Using VASP and PBEsol, we calculated the Young's modulus, elastic constant C44 and effective electron mass of 9 crystals that contain bismuth, and the table that follows lists them for each crystal.

| crystal | Young's modulus (GPa) | C44 (GPa) | electron mass (mₑ) |
|---|---|---|---|
| Cs3Bi (Fm-3m) | 13 | 10.15 | 0.12 |
| Ca4Bi2O (I4/mmm) | 78 | 24.15 | 0.20 |
| NaBiS2 (R-3m) | 66 | 25.65 | 0.23 |
| AgBiS2 (R-3m) | 57 | 17.38 | 0.26 |
| GaBiO3 (P6_3/mmc) | 125 | 88.90 | 0.30 |
| LuGa2BiO6 (P4/mmm) | 255 | 95.42 | 0.32 |
| GaAg2BiO4 (P-3m1) | 70 | 11.68 | 0.38 |
| LaSc2BiO6 (R3) | 165 | 64.47 | 0.69 |
| In3BiO6 (R3) | 141 | 52.85 | 0.78 |

On the whole, the Young's modulus rises along with the effective electron mass: where the effective electron mass is larger, the Young's modulus is usually higher too. You can see an exception in AgBiS2 and Ca4Bi2O: AgBiS2 has the larger effective electron mass of the two, 0.26 mₑ compared with 0.20 mₑ, and still its Young's modulus (57 GPa) is lower than that of Ca4Bi2O (78 GPa). Of all the crystals here, In3BiO6 has the largest effective electron mass (0.78 mₑ), while Cs3Bi has the smallest (0.12 mₑ). The 6 crystals that contain oxygen have a mean effective electron mass of 0.45 mₑ, while the others average 0.20 mₑ.